Crystals that contain oxygen: calculated band gap, volume per atom and effective electron mass

For this part of the work we calculated the band gap, volume per atom and effective electron mass of 8 crystals that contain oxygen, using LAK as implemented in VASP 6.6.1, and the results are collected in the table below.

| crystal | band gap (eV) | volume per atom (Å³) | electron mass (mₑ) |
|---|---|---|---|
| ScBiO3 (R3m) | 1.560 | 15.1 | 0.3 |
| ScSbO4 (Cmmm) | 2.476 | 12.0 | 0.4 |
| Sr2MgTeO6 (Fm-3m) | 3.581 | 12.6 | 0.4 |
| KSrZrNbO6 (F-43m) | 2.916 | 13.8 | 0.5 |
| LaHfNO2 (Pmma) | 1.800 | 14.3 | 0.6 |
| NaAgO (I4/mmm) | 1.536 | 17.7 | 0.6 |
| HfGeO4 (I4_1/a) | 5.046 | 10.6 | 0.8 |
| Sc2Si2O7 (C2/m) | 4.987 | 11.7 | 2.0 |

There is a general tendency for the band gap to be smaller where the volume per atom is larger, even if not every crystal follows it. Against this trend, Sr2MgTeO6 combines a larger volume per atom than ScSbO4 (12.6 Å³ versus 12.0 Å³) with a band gap that is larger (3.581 eV versus 2.476 eV). The band gap ranges from 1.536 eV for NaAgO up to 5.046 eV for HfGeO4.